## Calculated distance to the site's neighbours and change in volume per atom for point defects in crystals that contain sulfur

The table lists the distance to the site's neighbours and change in volume per atom of 9 point defects in crystals that contain sulfur, calculated with GFN1-xTB in tblite 0.8.0.

| crystal | crystal structure | defect | mean distance to neighbours (Å) | change in volume (%) |
|---|---|---|---|---|
| W3MoSe6S2 | P3m1 | 16.7% As | 2.5269 | −3.56 |
| W2MoS6 | Cm | Ta-doped, cell of 36 atoms | 2.4406 | −0.97 |
| W3MoSe3S5 | Cm | 20% P | 2.4514 | −0.69 |
| WMoSeS3 | P3m1 | Nb-doped, cell of 36 atoms | 2.4744 | −0.47 |
| MoSeS | P-3m1 | 12.5% N, −3% biaxial strain in the (0001) plane | 1.9632 | −0.32 |
| TiS | WC type | P-doped, cell of 54 atoms | 2.5295 | −0.08 |
| WSeS | P6_3mc | Cl-doped, cell of 24 atoms | 2.5918 | 0.22 |
| PtS | P4_2/m | 6.25% Bi | 2.6139 | 1.79 |
| WMoSe3S | P3m1 | Sb-doped, cell of 36 atoms | 2.6655 | 1.92 |

Crystals with a larger distance to the site's neighbours tend to have a larger change in volume per atom as well, though not without exception. The tendency does not hold for W3MoSe6S2 with 16.7% As and MoSeS with 12.5% N. Although W3MoSe6S2 with 16.7% As has a larger distance to the site's neighbours (2.5269 Å against 1.9632 Å), its change in volume per atom is smaller (−3.56 % against −0.32 %). Sb-doped WMoSe3S shows the largest distance to the site's neighbours in the table (2.6655 Å). The smallest distance to the site's neighbours belongs to MoSeS with 12.5% N (1.9632 Å).